We calculated the elastic constant C12, Poisson's ratio and volume per atom of 14 crystals of space group P6_3mc with PBEsol, using VASP. The results are listed below.

| crystal | C12 (GPa) | Poisson's ratio | volume per atom (Å³) |
|---|---|---|---|
| HgCdSe2 | 45.4 | 0.3732 | 28.651 |
| CdS | 53.2 | 0.3700 | 24.812 |
| MgHgSe2 | 43.4 | 0.3690 | 27.584 |
| MgHgTe2 | 33.8 | 0.3564 | 33.989 |
| HfSiC2 | 101.4 | 0.3536 | 12.977 |
| HgCdTe2 | 35.3 | 0.3527 | 34.445 |
| HgZnTe2 | 35.4 | 0.3307 | 31.183 |
| NaHgP | 48.2 | 0.3274 | 25.314 |
| Ga4SbN3 | 81.9 | 0.3130 | 14.867 |
| LiFeN | 161.2 | 0.3108 | 10.459 |
| ZnSe | 49.9 | 0.3079 | 22.411 |
| CaAlBiO | 39.7 | 0.2568 | 22.164 |
| RbSnAs | 18.3 | 0.2478 | 32.822 |
| SiSn | 38.9 | 0.2431 | 26.907 |

Sorting the rows by volume per atom leaves the Poisson's ratio without any recognisable pattern. The Poisson's ratio is highest for HgCdSe2, at 0.3732, and lowest for SiSn, at 0.2431.